# Band gap and electron affinity across films with (0001) faces

The numbers below are calculated, not measured: band gap and electron affinity for 8 films with (0001) faces, obtained with HSEsol in VASP 6.6.1. Before these calculations, the structures had been relaxed with a different method, r2SCAN.

```
crystal       crystal structure              film  band gap (eV)  electron affinity (eV)
Te(0001)                 P3_121             6.0 Å          0.529                    5.57
Sn3N4(0001)              P6_3/m             8.6 Å          0.952                    5.54
GeO2(0001)               P3_221             9.5 Å          5.448                    4.15
C(0001)                P6_3/mmc   4.1 Å, H-capped          3.877                    0.86
Ge(0001)               P6_3/mmc  20.0 Å, H-capped          0.758                    3.83
Y2O3(0001)                P-3m1             5.8 Å          5.333                    2.14
Na3Bi(0001)            P6_3/mmc            14.4 Å          0.453                    2.71
ScInO3(0001)                R-3            14.3 Å          4.415                    2.81
```

If you sort by electron affinity, Te(0001) comes out on top with 5.57 eV and C(0001) at the bottom with 0.86 eV. For these crystals, knowing the band gap doesn't tell you much about the electron affinity.